### Point defects in crystals that contain arsenic: change in volume per atom and substitution energy

This table lists the change in volume per atom and substitution energy of 15 point defects in crystals that contain arsenic. All values were calculated with MACE-MPA-0+D3(BJ) in MACE.

| crystal | crystal structure | defect | change in volume (%) | substitution energy (eV) |
|---|---|---|---|---|
| K2NaGaAs2 | C2/c | Pb-doped, cell of 24 atoms | 3.8 | 1.15 |
| K2Be2AsP | P-6m2 | Te-doped, cell of 24 atoms | 3.2 | 0.20 |
| SbAs3Te3Se3 | P1 | Hf-doped, cell of 30 atoms | 2.0 | -2.69 |
| As2S3 | P2_1/c | Te-doped, cell of 40 atoms | 1.9 | 0.58 |
| Sb2AsS2 | C2/m | Pb-doped, cell of 30 atoms | 1.7 | 0.48 |
| AlGa3As2P2 | Cm | Cd-doped, cell of 32 atoms | 1.5 | 1.17 |
| B3AsP2 | Pmm2 | Be-doped, cell of 24 atoms | 1.5 | 0.77 |
| Al2AsP | P3m1 | Cd-doped, cell of 36 atoms | 1.3 | 1.54 |
| As5P | Aem2 | Se-doped, cell of 36 atoms | 0.6 | -0.13 |
| Al3SbAs2 | P3m1 | Sn-doped, cell of 24 atoms | 0.3 | 0.79 |
| AlGa2AsP2 | P3m1 | Si-doped, cell of 24 atoms | -0.1 | 1.19 |
| Al3As2P | I-4m2 | Be-doped, cell of 30 atoms | -1.1 | 1.01 |
| Sb2As2Te3Se3 | R3m | P-doped, cell of 30 atoms | -1.4 | 1.12 |
| PtAs2 | Pa-3 | Co-doped, cell of 24 atoms | -2.0 | 1.09 |
| Sb3AsTe2Se3S | Cm | Ti-doped, cell of 30 atoms | -2.0 | -1.72 |

The highest substitution energy here is that of Cd-doped Al2AsP, 1.54 eV, and the lowest is that of Hf-doped SbAs3Te3Se3, -2.69 eV. Knowing the change in volume per atom of a crystal in this table tells you little about its substitution energy. The mean substitution energy is -1.10 eV among the 3 crystals that contain selenium and 0.82 eV among the others.

Keep in mind that the defects are neutral and that their energies refer to exchange of atoms with the pure elements.